**Formation energy and maximum zone-centre phonon frequency without LO shift in a set of crystals that contain tellurium**

For 7 crystals that contain tellurium, the formation energy and maximum zone-centre phonon frequency without LO shift were obtained from SevenNet-l3i5 calculations carried out with SevenNet 0.13.0, and the results are collected in the following table.

```
crystal,formation energy (eV/atom),"max. phonon at Γ, no LO shift (cm⁻¹)"
In2SnTe (I-42d),-0.1491,181
Hg3Te2S (P-3m1),0.0090,152
AlInHgTe2Se2 (C2),-0.4630,328
Zn5CdTe5O (P3m1),-0.4527,502
SnTeO4 (Cmmm),-1.2112,605
Li3SbTe3S (R3m),-0.6306,378
MgCdTe2 (P-4m2),-0.6755,228
```

A higher maximum zone-centre phonon frequency without LO shift is usually accompanied by a lower formation energy in this table. Not every crystal fits. Zn5CdTe5O has a higher maximum zone-centre phonon frequency without LO shift than MgCdTe2 (502 cm⁻¹ against 228 cm⁻¹), but a higher formation energy (−0.4527 eV/atom against −0.6755 eV/atom). Among the crystals in the table, Hg3Te2S has the highest formation energy, at 0.0090 eV/atom, while SnTeO4 has the lowest, at −1.2112 eV/atom.